This table collects calculated longitudinal speed of sound and Poisson's ratio for 8 crystals that contain silver. The calculations were carried out in CP2K with optB88-vdW. The mean atomic mass in the table is not a calculated result, as it follows directly from the chemical formula.

| crystal | structure | mean atomic mass (u) | longitudinal speed of sound (km/s) | Poisson's ratio |
|---|---|---|---|---|
| LaAg | CsCl type | 123 | 3.152 | 0.38 |
| Sc2AgAu | Heusler | 99 | 4.169 | 0.34 |
| YAg | CsCl type | 98 | 4.029 | 0.32 |
| AlAg3 | Cu3Au type | 88 | 3.855 | 0.37 |
| ScAg | CsCl type | 76 | 4.465 | 0.33 |
| AgAsN2 | I-42d | 53 | 5.137 | 0.35 |
| Ag2AsPN4 | I-4 | 47 | 5.883 | 0.33 |
| LiAgCl2 | R3m | 46 | 3.055 | 0.42 |

Looking at the longitudinal speed of sound, the two ends of the range are Ag2AsPN4 at 5.883 km/s and LiAgCl2 at 3.055 km/s. Crystals whose Poisson's ratio is higher mostly turn out to have a lower longitudinal speed of sound.

One exception concerns AgAsN2 and YAg. The Poisson's ratio is higher for AgAsN2 (0.35) than for YAg (0.32), while the longitudinal speed of sound of AgAsN2, at 5.137 km/s, is higher than that of YAg, at 4.029 km/s. The series ScAg 4.465 km/s, YAg 4.029 km/s, LaAg 3.152 km/s replaces one element by the next one down the same group, and the longitudinal speed of sound decreases every time.